**Table: mean nearest-neighbour distance, band gap and effective hole mass of crystals that contain yttrium**

Below: mean nearest-neighbour distance, band gap and effective hole mass for 7 crystals that contain yttrium, as calculated with AM05 in VASP 6.6.1.

| crystal | structure | mean nearest-neighbour distance (Å) | band gap (eV) | hole mass (mₑ) |
|---|---|---|---|---|
| La3YO6 | P3m1 | 2.359 | 3.9 | 2.1 |
| YV2AlO8 | I-4 | 1.803 | 2.0 | 1.7 |
| YNbO4 | P-4m2 | 2.085 | 1.7 | 1.4 |
| Y2AlGa3N6 | Cm | 1.973 | 1.7 | 1.2 |
| LuYAl2O6 | I-42m | 1.949 | 3.8 | 1.0 |
| YSc2In2N5 | R-3m | 2.292 | 0.6 | 0.4 |
| YScAl2N4 | P4/mmm | 2.136 | 0.4 | 0.3 |

In most cases, a crystal with a larger band gap also showed a larger effective hole mass. Against this tendency, the effective hole mass of LuYAl2O6 (1.0 mₑ) was smaller than that of YNbO4 (1.4 mₑ), even though LuYAl2O6 had the larger band gap (3.8 eV against 1.7 eV). Band gaps from AM05 are usually smaller than measured ones. Calculations like these do not tell whether a crystal can be made. Some of the crystals listed exist only on paper.